### Calculated mean nearest-neighbour distance and surface energy for films with (100) faces

The values below were calculated, not measured. They cover mean nearest-neighbour distance and surface energy for 12 films with (100) faces and were obtained with PET-OMAD-S in UPET 0.3.1.

```
crystal          crystal structure    film  mean nearest-neighbour distance (Å)  surface energy (J/m²)
Zr3Cu2Rh(100)                 Cmmm   4.5 Å                                2.618                   1.40
AlGa2SbAs2(100)               Imm2   6.3 Å                                2.489                   0.64
VNi2(100)                     Immm   3.8 Å                                2.326                   2.86
HfNiGe2(100)                Pmn2_1   7.8 Å                                2.463                   1.43
La2Bi(100)                  I4/mmm   9.3 Å                                3.314                   0.59
LaPd2Sb2(100)               P4/nmm   4.7 Å                                2.692                   0.67
V3B2(100)                   P4/mbm  11.5 Å                                2.030                   3.96
TaNbN2(100)                   Imm2   8.8 Å                                2.129                   2.95
PtGe(100)                     Pnma  11.4 Å                                2.475                   1.49
ZrHfAu4(100)                  C2/m   8.7 Å                                2.839                   1.63
IrSi(100)                     Pnma   8.3 Å                                2.386                   2.77
CaPd2Ge2(100)               I4/mmm   6.4 Å                                2.563                   1.02
```

Of the crystals listed, La2Bi(100) had the largest mean nearest-neighbour distance, 3.314 Å, and V3B2(100) the smallest mean nearest-neighbour distance, 2.030 Å. Where the mean nearest-neighbour distance was larger, the surface energy was mostly lower. ZrHfAu4(100) and AlGa2SbAs2(100) did not fit the tendency. ZrHfAu4(100) had the larger mean nearest-neighbour distance, 2.839 Å against 2.489 Å, and still the higher surface energy, 1.63 J/m² against 0.64 J/m².